## Outward shift of the neighbours and maximum gap near the Fermi level of sulfur vacancies

We ran rVV10 calculations in the unnamed code for 12 sulfur vacancies. The table shows the resulting outward shift of the neighbours and maximum gap near the Fermi level.

```
crystal	crystal structure	defect	mean outward shift of neighbours (Å)	max. gap near the Fermi level (eV)
SnPS3	Pc	S vacancy (site 3 of 6), cell of 39 atoms	-0.2	1.718
Mo2SBr2	Cmcm	S vacancy (4-fold site), cell of 29 atoms	0.0	1.119
Al3Ga5Se4S4	P3m1	S vacancy (site 2 of 4), cell of 47 atoms	-0.2	0.513
W2MoS6	Cm	S vacancy (site 5 of 6), cell of 35 atoms	0.0	0.481
GeSnSeS	Pm	S vacancy (next to 2 Ge and 1 Sn), cell of 31 atoms	-0.1	0.442
WMoSe2S2	Pm	S vacancy (site 2 of 4), cell of 23 atoms	-0.1	0.427
MoTeS	Cm	S vacancy (site 3 of 3), cell of 26 atoms	0.0	0.410
PbSnS2	Amm2	S vacancy (5-fold site), cell of 23 atoms	-0.1	0.403
GaIn3Se3S	P3m1	S vacancy, cell of 31 atoms	-0.2	0.308
AlGa7Se5S3	P3m1	S vacancy (site 2 of 3), cell of 47 atoms	-0.2	0.296
MoSeS	Pnma	S vacancy, cell of 23 atoms	0.0	0.235
W2Mo2Se3S5	P3m1	S vacancy (site 4 of 5), cell of 35 atoms	-0.1	0.225
```

Across the table, the maximum gap near the Fermi level ranges from 0.225 eV for the S vacancy in W2Mo2Se3S5 to 1.718 eV for the S vacancy in SnPS3. We see no clear link between the outward shift of the neighbours and the maximum gap near the Fermi level here. For the 7 crystals that contain selenium, the maximum gap near the Fermi level averages 0.349 eV. The remaining crystals average 0.826 eV.